Maximum atomic spin moment and gap between filled and empty levels across a set of point defects in crystals that contain scandium

Below are the maximum atomic spin moment and gap between filled and empty levels of 20 point defects in crystals that contain scandium. All values come from calculations with mBJ in VASP 6.6.1. Relaxation of the crystal structures had been done beforehand with r2SCAN.

```json
[
  {"crystal": "ScFeBi2O6", "crystal structure": "R3", "defect": "16.7% Cl", "max. spin moment of an atom (μB)": 3.7, "gap between filled and empty levels (eV)": 1.6},
  {"crystal": "Sc2TaNbO8", "crystal structure": "P2", "defect": "Nb interstitial, cell of 25 atoms", "max. spin moment of an atom (μB)": 1.6, "gap between filled and empty levels (eV)": 0.7},
  {"crystal": "YScF6", "crystal structure": "Fm-3m", "defect": "Ti-doped, cell of 32 atoms", "max. spin moment of an atom (μB)": 0.9, "gap between filled and empty levels (eV)": 2.8},
  {"crystal": "Sc2GaInO6", "crystal structure": "R3", "defect": "In vacancy, cell of 39 atoms", "max. spin moment of an atom (μB)": 0.7, "gap between filled and empty levels (eV)": 2.6},
  {"crystal": "Sc2SiGeO7", "crystal structure": "Cm", "defect": "14.3% N", "max. spin moment of an atom (μB)": 0.6, "gap between filled and empty levels (eV)": 3.8},
  {"crystal": "LaScSi2O7", "crystal structure": "C2", "defect": "7.14% N", "max. spin moment of an atom (μB)": 0.6, "gap between filled and empty levels (eV)": 3.7},
  {"crystal": "YSc2N3", "crystal structure": "C2/m", "defect": "Sc vacancy (site 1 of 2), cell of 23 atoms", "max. spin moment of an atom (μB)": 0.5, "gap between filled and empty levels (eV)": 0.0},
  {"crystal": "Sc2AlIn3N6", "crystal structure": "Pm", "defect": "Sc vacancy (site 1 of 2), cell of 23 atoms", "max. spin moment of an atom (μB)": 0.5, "gap between filled and empty levels (eV)": 0.0},
  {"crystal": "MgScGaO4", "crystal structure": "R3m", "defect": "Ag-doped, cell of 28 atoms", "max. spin moment of an atom (μB)": 0.5, "gap between filled and empty levels (eV)": 1.0},
  {"crystal": "ScAl2BiO6", "crystal structure": "R3", "defect": "Sn-doped, cell of 40 atoms", "max. spin moment of an atom (μB)": 0.4, "gap between filled and empty levels (eV)": 1.1},
  {"crystal": "ScZnGaO4", "crystal structure": "R3m", "defect": "P-doped, cell of 28 atoms", "max. spin moment of an atom (μB)": 0.4, "gap between filled and empty levels (eV)": 0.0},
  {"crystal": "Y2ScInN4", "crystal structure": "Cm", "defect": "25% Ba", "max. spin moment of an atom (μB)": 0.4, "gap between filled and empty levels (eV)": 0.6},
  {"crystal": "Sc2InN3", "crystal structure": "I4/mmm", "defect": "In vacancy, cell of 29 atoms", "max. spin moment of an atom (μB)": 0.4, "gap between filled and empty levels (eV)": 0.0},
  {"crystal": "LuScTa2O8", "crystal structure": "P2", "defect": "Zr-doped, cell of 24 atoms", "max. spin moment of an atom (μB)": 0.4, "gap between filled and empty levels (eV)": 0.2},
  {"crystal": "ScInN2", "crystal structure": "P2/m", "defect": "C-doped, cell of 24 atoms", "max. spin moment of an atom (μB)": 0.3, "gap between filled and empty levels (eV)": 0.0},
  {"crystal": "ScAlO3", "crystal structure": "R3c", "defect": "Sn-doped, cell of 40 atoms", "max. spin moment of an atom (μB)": 0.3, "gap between filled and empty levels (eV)": 1.2},
  {"crystal": "ScPtSb", "crystal structure": "half-Heusler", "defect": "Sc-on-Sb antisite, cell of 24 atoms", "max. spin moment of an atom (μB)": 0.3, "gap between filled and empty levels (eV)": 0.0},
  {"crystal": "YScInN3", "crystal structure": "P3m1", "defect": "Pb-doped, cell of 24 atoms", "max. spin moment of an atom (μB)": 0.2, "gap between filled and empty levels (eV)": 0.0},
  {"crystal": "ScAlInN3", "crystal structure": "P3m1", "defect": "Zn-doped, cell of 24 atoms", "max. spin moment of an atom (μB)": 0.2, "gap between filled and empty levels (eV)": 0.0},
  {"crystal": "ScN", "crystal structure": "zinc blende", "defect": "Cd-doped, cell of 32 atoms", "max. spin moment of an atom (μB)": 0.2, "gap between filled and empty levels (eV)": 0.0}
]
```

Crystals with a larger gap between filled and empty levels mostly have a larger maximum atomic spin moment as well. Compare Sn-doped ScAlO3 and the Sc vacancy in YSc2N3. Although the gap between filled and empty levels of Sn-doped ScAlO3 is larger (1.2 eV against 0.0 eV), its maximum atomic spin moment (0.3 μB) is smaller than the 0.5 μB of the Sc vacancy in YSc2N3. Likewise, Sc2SiGeO7 with 14.3% N has a larger gap between filled and empty levels than ScFeBi2O6 with 16.7% Cl (3.8 eV and 1.6 eV, respectively), but the maximum atomic spin moment of Sc2SiGeO7 with 14.3% N is smaller, at 0.6 μB against 3.7 μB. Averaged over the 8 crystals that contain nitrogen, the gap between filled and empty levels comes to 0.1 eV. For the others the mean is 1.6 eV.